On the maximum zone-centre phonon frequency without LO shift, formation energy, volume per atom and density of crystals of space group P4/mmm that contain germanium

In this section we turn to 15 crystals of space group P4/mmm that contain germanium, whose maximum zone-centre phonon frequency without LO shift, formation energy, volume per atom and density were calculated with SevenNet-0 using SevenNet and are set out in the table below.

| crystal | max. phonon at Γ, no LO shift (cm⁻¹) | formation energy (eV/atom) | volume per atom (Å³) | density (g/cm³) |
|---|---|---|---|---|
| CsLaGe2O6 | 537.1 | −1.96 | 12.27 | 6.94 |
| ZrTiGe2O6 | 794.0 | −1.96 | 13.06 | 4.83 |
| ZrNbGe2O6 | 761.9 | −1.91 | 13.92 | 5.07 |
| HfGeSO2 | 539.2 | −1.71 | 16.74 | 6.25 |
| LiGe2BiO6 | 818.3 | −1.47 | 10.96 | 6.92 |
| TiGe2SnO6 | 865.2 | −1.46 | 12.53 | 5.41 |
| NbInGe2O6 | 779.1 | −1.31 | 13.80 | 5.40 |
| CsRbGe2Br6 | 140.2 | −1.21 | 34.41 | 4.07 |
| KGeI2Br | 64.3 | −0.99 | 38.73 | 3.82 |
| Ru2Ge3SnO9 | 837.6 | −0.73 | 12.57 | 6.01 |
| ScZn2Ge | 227.5 | −0.45 | 16.93 | 6.09 |
| GePb3S4 | 254.5 | −0.41 | 25.65 | 6.65 |
| CdGeSe2 | 132.9 | −0.35 | 23.20 | 6.14 |
| SrCa6Ge | 169.5 | −0.12 | 37.12 | 2.24 |
| InAg2Ge | 118.5 | 0.10 | 19.89 | 8.41 |

The volume per atom and the maximum zone-centre phonon frequency without LO shift tend to run in opposite directions: where the volume per atom is larger, the maximum zone-centre phonon frequency without LO shift is mostly lower. Compare ZrTiGe2O6 and CsLaGe2O6. Although the volume per atom of ZrTiGe2O6 is larger (13.06 Å³ against 12.27 Å³), its maximum zone-centre phonon frequency without LO shift (794.0 cm⁻¹) is higher than the 537.1 cm⁻¹ of CsLaGe2O6. Of the crystals listed, TiGe2SnO6 has the highest maximum zone-centre phonon frequency without LO shift, 865.2 cm⁻¹, and KGeI2Br the lowest, at 64.3 cm⁻¹. The 8 crystals that contain oxygen have a mean maximum zone-centre phonon frequency without LO shift of 741.5 cm⁻¹, whereas the others average 158.2 cm⁻¹. These results do not establish that each crystal can be made, since calculations of this kind cannot show that. Some of the crystals exist only on paper.